Computed lattice parameter a, maximum zone-centre phonon frequency without LO shift, formation energy and minimum optical phonon frequency of crystals of the Cu3Au type

Here we have 9 crystals of the Cu3Au type. Their lattice parameter a, maximum zone-centre phonon frequency without LO shift, formation energy and minimum optical phonon frequency were computed with PBE, using Quantum ESPRESSO 7.5.

```
crystal   a (Å)  max. phonon at Γ, no LO shift (cm⁻¹)  formation energy (eV/atom)  min. optical phonon at Γ (cm⁻¹)
YIn3     4.6493                                   158                     −0.4329                            90.15
Zr3Hf    4.5154                                   169                      0.0441                            98.99
TaHg3    4.3349                                   124                      0.4431                            62.39
InAg3    4.2375                                   141                     −0.0372                            85.74
Ti3Sn    4.1668                                   237                     −0.2646                           156.26
MgPd3    3.9697                                   249                     −0.4726                           130.64
Li3Cu    3.9265                                   419                      0.0154                           187.39
TaIr3    3.9214                                   171                     −0.6799                           122.15
VPd3     3.8986                                   210                     −0.2345                           132.92
```

The largest lattice parameter a in the table belongs to YIn3 (4.6493 Å), the smallest to VPd3 (3.8986 Å). There is a clear tendency in the table for a larger lattice parameter a to come with a lower minimum optical phonon frequency. The tendency does not hold for Ti3Sn compared with TaIr3. Although the lattice parameter a of Ti3Sn is larger, at 4.1668 Å against 3.9214 Å, its minimum optical phonon frequency of 156.26 cm⁻¹ is higher than the 122.15 cm⁻¹ of TaIr3. With lattice parameters a of 3.9265 Å and 3.8986 Å, Li3Cu and VPd3 are almost alike in this respect, yet their minimum optical phonon frequencies differ clearly (187.39 cm⁻¹ and 132.92 cm⁻¹).